**Crystals of space group P4/mmm compared by maximum atomic spin moment and formation energy**

Below are maximum atomic spin moment and formation energy for 10 crystals of space group P4/mmm. All numbers come from PBE calculations run in VASP 6.6.1.

```
crystal     max. spin moment of an atom (μB)  formation energy (eV/atom)
DyBi2BrO4                               4.82                       −1.95
Mn2FeNi9                                3.35                       −0.11
MnFeNi6                                 3.34                       −0.11
Sr3Fe2CoO6                              2.96                       −1.89
Mg8Sc2Fe                                2.31                        0.08
CrMoC2                                  1.96                        0.11
CoCu3                                   1.49                        0.17
Ba2VSbO6                                1.32                       −2.29
La2VRuO6                                1.30                       −2.45
AlNi6Si                                 0.16                       −0.45
```

The formation energy and the maximum atomic spin moment do not follow each other in any clear way here. The 4 crystals that contain oxygen have a mean formation energy of −2.15 eV/atom. The others average −0.05 eV/atom.